The table lists the surface energy and density of states near the Fermi level of 17 films that contain antimony, calculated with PBE in SIESTA 5.4.2.

\begin{tabular}{lrrrr}
\hline
crystal & crystal structure & film & surface energy (J/m²) & DOS within 0.2 eV of the Fermi level (states/eV per atom) \\
\hline
InSb2P3(11-20) & P-6m2 & 9.3 Å & 0.18 & 0.197 \\
NbSbF(11-20) & R3m & 7.6 Å & 0.26 & 0.569 \\
CrSb2(101) & I4/mcm & 4.3 Å & 0.33 & 0.608 \\
In2SbAs(11-20) & R-3m & 4.1 Å & 0.35 & 0.341 \\
PdSbS(001) & P2\_13 & 9.4 Å & 0.48 & 0.439 \\
WMoSb2(11-20) & P-6m2 & 5.4 Å & 0.64 & 0.620 \\
CoSbO4(100) & I-4m2 & 7.8 Å & 0.73 & 0.413 \\
Ni3Sn2Sb2(001) & C2/m & 5.2 Å & 0.76 & 0.609 \\
NaCu4Sb2(11-20) & R-3m & 6.4 Å & 0.77 & 0.355 \\
CoSb2(001) & P2\_1/c & 5.8 Å & 0.82 & 0.642 \\
La4BiSb(100) & I4mm & 4.7 Å & 0.88 & 1.895 \\
MgZrSb2(11-20) & R-3m & 6.0 Å & 0.91 & 0.813 \\
InNi2Sb(100) & Pmn2\_1 & 5.7 Å & 1.21 & 0.692 \\
TaCoSb(110) & half-Heusler & 6.3 Å & 1.26 & 0.553 \\
LuZrSb(100) & I4/mmm & 8.5 Å & 1.38 & 1.163 \\
MnCoSb(110) & half-Heusler & 8.2 Å & 1.49 & 0.939 \\
HfNi2Sb(10-10) & P6\_3/mmc & 3.7 Å & 2.39 & 1.088 \\
\hline
\end{tabular}

The density of states near the Fermi level ranges from 0.197 states/eV per atom for InSb2P3(11-20) up to 1.895 states/eV per atom for La4BiSb(100). In general, where the surface energy is higher, the density of states near the Fermi level is higher too. The trend fails for NaCu4Sb2(11-20) against CrSb2(101): NaCu4Sb2(11-20) leads in surface energy (0.77 J/m² against 0.33 J/m²), but its density of states near the Fermi level is lower (0.355 states/eV per atom against 0.608 states/eV per atom). For the 3 crystals that contain indium, the density of states near the Fermi level averages 0.410 states/eV per atom. The rest average 0.765 states/eV per atom.